# Calculated elastic constant C12, linear thermal expansion coefficient at 300 K, heat capacity at 300 K and Grüneisen parameter for crystals with the antifluorite structure

Calculated with LDA in VASP 6.6.1, the elastic constant C12, linear thermal expansion coefficient at 300 K, heat capacity at 300 K and Grüneisen parameter of 6 crystals with the antifluorite structure are collected in the table below.

```
crystal  C12 (GPa)  linear thermal expansion at 300 K (×10⁻⁶/K)  isobaric heat capacity at 300 K (J/(K·mol of atoms))  Grüneisen parameter at 300 K
Li2O            28                                         17.2                                                 17.23                         1.328
Li2S            23                                         20.4                                                 20.94                         1.199
Li2Te           19                                         22.4                                                 22.75                         1.163
Mg2Si           28                                         13.6                                                 22.77                         1.341
Na2S            20                                         23.5                                                 24.01                         1.328
K2S             16                                         22.7                                                 24.63                         1.255
```

The elastic constant C12 decreases step by step along Li2S 23 GPa, Na2S 20 GPa, K2S 16 GPa, where only one element changes down a group. As the elastic constant C12 increases, the linear thermal expansion coefficient at 300 K mostly decreases. Na2S and Li2Te run against this tendency: Na2S has the higher elastic constant C12 (20 GPa against 19 GPa), yet its linear thermal expansion coefficient at 300 K is larger, 23.5 ×10⁻⁶/K against 22.4 ×10⁻⁶/K.